# Defect formation energy, maximum atomic spin moment and density of states near the Fermi level for a set of point defects in crystals that contain platinum

I calculated the defect formation energy, maximum atomic spin moment and density of states near the Fermi level of 12 point defects in crystals that contain platinum with PBEsol, using the unnamed plane-wave code, and collected the results in the table below.

```
crystal     crystal structure                                                                 defect  defect formation energy (eV)  max. spin moment of an atom (μB)  DOS within 0.4 eV of the Fermi level (states/eV per atom)
Sc2MnPt9               P4/mmm                                       O interstitial, cell of 25 atoms                          0.92                              3.75                                                       0.67
MnPt8                  I4/mmm           Mn-on-Pt antisite (next to 2 Mn and 10 Pt), cell of 27 atoms                          0.51                              3.71                                                       1.07
Mn2Ni3Pt3                P4mm            Ni-on-Mn antisite (next to 8 Ni and 4 Pt), cell of 32 atoms                          0.87                              3.44                                                       1.03
FeNiPt2                P4/mmm                                           Fe vacancy, cell of 31 atoms                          1.37                              3.19                                                       0.90
FeNi6Pt                P4/mmm            Fe-on-Ni antisite (next to 8 Ni and 4 Pt), cell of 32 atoms                         -0.20                              2.79                                                       1.14
Fe6PdPt                P4/mmm                             Fe vacancy (site 2 of 2), cell of 31 atoms                          1.60                              2.73                                                       1.12
Fe6AuPt                P4/mmm            Au-on-Fe antisite (next to 8 Fe and 4 Pt), cell of 32 atoms                          0.24                              2.68                                                       0.99
Fe7Pt                   Im-3m                   Fe vacancy (next to 6 Fe and 2 Pt), cell of 31 atoms                          1.97                              2.67                                                       0.87
Co2NiPt                  Pmmm                                    Ni-on-Co antisite, cell of 32 atoms                         -0.02                              1.80                                                       1.16
NbCo4Pt                 F-43m                                    Pt-on-Co antisite, cell of 24 atoms                          0.14                              1.14                                                       1.37
Ni2Pt                    Immm                                    Pt-on-Ni antisite, cell of 27 atoms                          0.10                              0.78                                                       1.40
Al4CoNiPt2               Amm2  Co vacancy, +1.5% biaxial strain in the (001) plane, cell of 31 atoms                          0.72                              0.38                                                       0.45
```

Of all the crystals here, the Fe vacancy in Fe7Pt has the highest defect formation energy (1.97 eV) and the Fe-on-Ni antisite in FeNi6Pt the lowest defect formation energy (-0.20 eV). As a rule, the density of states near the Fermi level is lower where the defect formation energy is higher, though not in every case. The Fe vacancy in Fe6PdPt has a higher defect formation energy than the Co vacancy in Al4CoNiPt2 (1.60 eV against 0.72 eV), yet its density of states near the Fermi level is higher (1.12 states/eV per atom against 0.45 states/eV per atom). The tendency likewise fails for the Pt-on-Co antisite in NbCo4Pt against the Fe-on-Ni antisite in FeNi6Pt. The defect formation energy is higher for the Pt-on-Co antisite in NbCo4Pt (0.14 eV) than for the Fe-on-Ni antisite in FeNi6Pt (-0.20 eV), while the density of states near the Fermi level is higher for the Pt-on-Co antisite in NbCo4Pt (1.37 states/eV per atom) than for the Fe-on-Ni antisite in FeNi6Pt (1.14 states/eV per atom).